Table of linear thermal expansion coefficient at 300 K, lattice parameter a, maximum zone-centre phonon frequency without LO shift and entropy at 298 K for crystals with the Heusler structure

Calculated values of linear thermal expansion coefficient at 300 K, lattice parameter a, maximum zone-centre phonon frequency without LO shift and entropy at 298 K are given below for 11 crystals with the Heusler structure. All were obtained with PBEsol in VASP 6.6.1.

```
crystal  linear thermal expansion at 300 K (×10⁻⁶/K)   a (Å)  max. phonon at Γ, no LO shift (cm⁻¹)  entropy at 298 K (J/(K·mol of atoms))
LiCu2Si                                         17.5  5.6871                                   447                                     27
TaAlNi2                                          9.9  5.9198                                   303                                     34
NbAlNi2                                         11.3  5.9235                                   305                                     34
ScGaCu2                                         16.1  6.1017                                   263                                     35
ScAlCu2                                         13.8  6.1335                                   287                                     32
LiAlAu2                                         17.6  6.2023                                   381                                     36
ScInCu2                                         14.8  6.3212                                   237                                     37
LuInCu2                                         15.5  6.4539                                   162                                     41
YPd2Sn                                          18.6  6.6933                                   175                                     46
LuPd2Pb                                         17.4  6.7173                                   123                                     49
YInAu2                                          15.3  6.8820                                   152                                     49
```

On the whole, the maximum zone-centre phonon frequency without LO shift is lower where the lattice parameter a is larger, although the tendency is not strict. The tendency does not hold for LiAlAu2 compared with TaAlNi2. With lattice parameter a values of 6.2023 Å and 5.9198 Å, their maximum zone-centre phonon frequencies without LO shift are 381 cm⁻¹ and 303 cm⁻¹, so the maximum zone-centre phonon frequency without LO shift of LiAlAu2 is higher. The 3 crystals that contain indium have a mean maximum zone-centre phonon frequency without LO shift of 184 cm⁻¹, the others one of 286 cm⁻¹.